## Calculated density of states near the Fermi level and maximum atomic spin moment of crystals of space group P3m1

For 12 crystals of space group P3m1 we ran LDA calculations in CP2K. The table shows the resulting density of states near the Fermi level and maximum atomic spin moment. Before running these calculations, we relaxed all structures with PBE.

```
crystal     DOS within 0.2 eV of the Fermi level (states/eV per atom)  max. spin moment of an atom (μB)
YTiO3                                                            0.49                              0.91
TiSnPb3C3                                                        0.54                              2.15
V3Co2NiSi3                                                       0.57                              0.00
VGaSnC                                                           0.63                              0.26
VGaGeC                                                           0.64                              0.58
VGaSiC                                                           0.65                              0.49
TiMnSbAs                                                         0.69                              3.50
Mn2NCl                                                           0.71                              3.46
TiMnBiAs                                                         0.73                              3.72
TiV3SnC3                                                         0.87                              1.82
TiVCrN3                                                          0.94                              0.00
Co2NCl                                                           1.52                              0.00
```

Replacing one element by the next heavier member of its group gives no steady trend in maximum atomic spin moment: VGaSiC 0.49 μB, VGaGeC 0.58 μB, VGaSnC 0.26 μB. Sorting by density of states near the Fermi level does not bring any clear order into maximum atomic spin moment for this set. The mean maximum atomic spin moment is 3.56 μB for the 3 crystals that contain manganese and 0.69 μB for all others.